# Crystals of space group P2_1/m that contain nitrogen: lattice parameter c, Poisson's ratio and lattice parameter b from calculations

For 7 crystals of space group P2_1/m that contain nitrogen we calculated the lattice parameter c, Poisson's ratio and lattice parameter b with MACE-MPA-0 in MACE, and the table collects the results.

```
crystal   c (Å)  Poisson's ratio  b (Å)
Ti3CN2     7.39            0.212   3.02
Si2SnN4    8.16            0.339   3.08
Nb2Cr2CN   7.15            0.299   3.12
ZrHfNbN3   7.82            0.315   3.18
Ge2SnN4    8.46            0.356   3.22
GeSn2N4    8.62            0.385   3.33
Hf2GeN4    8.53            0.303   3.44
```

The lattice parameter c and the Poisson's ratio mostly go up together here. Where the lattice parameter c is larger, the Poisson's ratio is usually higher too. Not every pair fits. For Hf2GeN4 the lattice parameter c is 8.53 Å and for Si2SnN4 it is 8.16 Å, so Hf2GeN4 is ahead there. Its Poisson's ratio, however, is lower: 0.303 for Hf2GeN4, 0.339 for Si2SnN4. Of all the crystals here, GeSn2N4 has the highest Poisson's ratio, at 0.385, and Ti3CN2 has the lowest, at 0.212.